The following table gives the change in volume per atom and distance to the site's neighbours for 6 silicon-doped crystals that contain phosphorus. The values are results of PET-OMat-S calculations run in UPET 0.3.1.

\begin{tabular}{lrrrr}
\hline
crystal & crystal structure & defect & change in volume (\%) & mean distance to neighbours (Å) \\
\hline
AlP & wurtzite & Si-doped, cell of 36 atoms & 1.05 & 2.4036 \\
Al2GaAs2P & P3m1 & Si-doped, cell of 24 atoms & 0.22 & 2.4259 \\
GaIn5SbP5 & P3m1 & Si-doped, cell of 48 atoms & -0.03 & 2.3938 \\
CdGeAsP & R3m & Si-doped, cell of 28 atoms & -1.16 & 2.5190 \\
In3SbP2 & P3m1 & Si-doped, cell of 24 atoms & -2.53 & 2.5899 \\
AlBP2 & P-4m2 & Si-doped, cell of 32 atoms & 0.27 & 2.0802 \\
\hline
\end{tabular}

As a rule, though not without exceptions, a larger distance to the site's neighbours is accompanied by a smaller change in volume per atom. A counterexample is provided by Si-doped AlP and Si-doped GaIn5SbP5. The former has the larger distance to the site's neighbours, 2.4036 Å as opposed to 2.3938 Å, but the larger change in volume per atom, 1.05 % as opposed to -0.03 %. Of all crystals listed, Si-doped In3SbP2 shows the largest distance to the site's neighbours (2.5899 Å). At the other end of the range stands Si-doped AlBP2, with 2.0802 Å.